Sheets that contain iodine, calculated energy above the bulk, layer spacing and mean nearest-neighbour distance

The energy above the bulk, layer spacing and mean nearest-neighbour distance of 12 sheets that contain iodine were calculated with SevenNet-0+D3(BJ), using SevenNet 0.13.0, and are given in the table.

| crystal | form | energy above the bulk (J/m²) | layer spacing (Å) | mean nearest-neighbour distance (Å) |
|---|---|---|---|---|
| BiI3 | 2 layers | 0.2 | 6.934 | 3.0916 |
| LaYGeI2 | 2 layers | 0.2 | 11.122 | 3.0537 |
| SbI3 | 2 layers | 0.2 | 6.949 | 3.0302 |
| CdI2 | 2 layers | 0.2 | 6.862 | 3.0029 |
| SbAsI6 | 2 layers | 0.2 | 6.908 | 2.8205 |
| SrIF | 2 layers | 0.3 | 8.917 | 2.8158 |
| LaBiI2O2 | 3 layers | 0.3 | 9.143 | 2.7185 |
| LaYI2O2 | 2 layers | 0.4 | 8.785 | 2.6485 |
| ZnI2 | 2 layers | 0.2 | 6.270 | 2.6332 |
| HfIN | 2 layers | 0.3 | 10.400 | 2.4446 |
| Zn2PI | 3 layers | 0.3 | 7.244 | 2.4155 |
| CdI2O6 | 2 layers | 0.9 | 8.559 | 1.9052 |

On the whole, energy above the bulk runs against mean nearest-neighbour distance: the larger the mean nearest-neighbour distance, the lower the energy above the bulk, with exceptions. SrIF and ZnI2 go against this: SrIF has the larger mean nearest-neighbour distance (2.8158 Å against 2.6332 Å) but the higher energy above the bulk (0.3 J/m² against 0.2 J/m²). A further exception is LaYI2O2 versus Zn2PI. Despite the larger mean nearest-neighbour distance of LaYI2O2, 2.6485 Å against 2.4155 Å, its energy above the bulk is higher, 0.4 J/m² against 0.3 J/m². The mean nearest-neighbour distance of BiI3, 3.0916 Å, is the largest in the table. That of CdI2O6, 1.9052 Å, is the smallest.